Calculated maximum zone-centre phonon frequency without LO shift and refractive index are tabulated for 11 crystals that contain hafnium. Calculations were done with PBEsol in VASP.

| crystal | max. phonon at Γ, no LO shift (cm⁻¹) | long-wavelength refractive index |
|---|---|---|
| HfTiS4 (I-4) | 412 | 2.5 |
| HfSnO4 (F-43m) | 962 | 1.5 |
| Sr2HfSnO6 (P4/m) | 771 | 2.1 |
| ZrHfGe2O8 (Cm) | 879 | 2.0 |
| SrHfO3 (Cmcm) | 822 | 2.1 |
| HfGeO4 (Pmn2_1) | 807 | 2.2 |
| Zr3HfO8 (Pmm2) | 684 | 2.3 |
| HfTiO4 (Pmmn) | 738 | 2.6 |
| HfGeO4 (I-4m2) | 740 | 2.1 |
| Hf2GeSnO8 (Immm) | 784 | 2.1 |
| ZrHfTi2O8 (Pmm2) | 692 | 2.3 |

A higher refractive index mostly goes with a lower maximum zone-centre phonon frequency without LO shift here. Compare HfGeO4 (Pmn2_1) (refractive index 2.2, maximum zone-centre phonon frequency without LO shift 807 cm⁻¹) with HfGeO4 (I-4m2) (refractive index 2.1, maximum zone-centre phonon frequency without LO shift 740 cm⁻¹). HfGeO4 (Pmn2_1) has the higher refractive index, yet the higher maximum zone-centre phonon frequency without LO shift. The tendency is also broken by HfTiO4 and Zr3HfO8. The refractive index of HfTiO4 is higher than that of Zr3HfO8 (2.6 compared with 2.3), yet HfTiO4 shows a higher maximum zone-centre phonon frequency without LO shift (738 cm⁻¹ compared with 684 cm⁻¹). At 2.6, the refractive index of HfTiO4 is the highest in the table. The lowest is that of HfSnO4, at 1.5.

It is not shown by calculations of this kind that all these crystals can be made. Some have only been described on paper.